**Calculated density, volume per atom and minimum direct gap of crystals that contain nitrogen**

The table below lists the density, volume per atom and minimum direct gap of 14 crystals that contain nitrogen, all calculated with PBE+D3 in SIESTA.

```
crystal    structure  density (g/cm³)  volume per atom (Å³)  minimum direct gap (eV)
GaInN2        Pmc2_1             6.40                 13.78                      0.4
GaInN2          P3m1             6.34                 13.92                      0.2
AlIn2N3         P3m1             5.83                 14.17                      0.2
AlGaInN3          Cm             5.57                 12.60                      1.3
ZnSiN2        Pna2_1             4.84                 10.41                      3.9
ZnSiN2           R3m             4.74                 10.65                      0.7
Si3N4          Fd-3m             3.95                  8.42                      3.3
Ca3SbN         Pm-3m             3.80                 22.38                      0.4
MgSiN2           R3m             3.03                 11.01                      1.5
H4BrN          P-43m             2.59                 10.45                      4.4
B2PN            Amm2             2.57                 10.74                      1.3
CuH4C5SN3       P2_1             2.08                 11.53                      1.3
LiH2N        P-42_1m             1.37                  6.96                      4.0
LiH2N            I-4             1.24                  7.66                      3.5
```

On the whole, crystals with a larger volume per atom have a smaller minimum direct gap, though the rule is not strict. The trend is not without exceptions. The volume per atom of H4BrN is larger than that of LiH2N (I-4), 10.45 Å³ compared with 7.66 Å³, but the minimum direct gap of H4BrN is larger: 4.4 eV against 3.5 eV. A mean volume per atom of 9.15 Å³ for the 4 crystals that contain hydrogen compares with 12.81 Å³ for all the others.